### Films with (100) faces that contain silicon and their density of states near the Fermi level and mean nearest-neighbour distance

For 11 films with (100) faces that contain silicon we calculated the density of states near the Fermi level and mean nearest-neighbour distance with PBEsol in the unnamed code, and the table collects those values.

```
crystal          crystal structure                    film  DOS within 0.2 eV of the Fermi level (states/eV per atom)  mean nearest-neighbour distance (Å)
CoAuSi2(100)                Pmn2_1                   3.5 Å                                                        0.5                               2.2173
CoPtSi2(100)                Pmn2_1                   8.6 Å                                                        0.5                               2.2712
CoNiSiGe(100)                 P2_1                  13.5 Å                                                        0.4                               2.2895
CoIrSiGe(100)                 P2_1                   9.2 Å                                                        0.8                               2.3145
NiSi2(100)                  I4/mcm                  11.0 Å                                                        0.3                               2.3352
LiLaFe2Si2(100)                  –  8 Å, Li at the surface                                                        0.8                               2.3575
ThCoSi3(100)                  I4mm                   6.2 Å                                                        0.6                               2.3858
LaYFe2Si2(100)                   –   8 Å, Y at the surface                                                        0.8                               2.3963
HfNiSi2(100)                Pmn2_1                   7.7 Å                                                        0.4                               2.4054
WMoSi4(100)                   C2/m                   7.8 Å                                                        0.5                               2.5286
VReSi2Sn2(100)                   –  8 Å, Sn at the surface                                                        0.7                               2.6451
```

So here the mean nearest-neighbour distance doesn't follow the density of states near the Fermi level in any obvious way.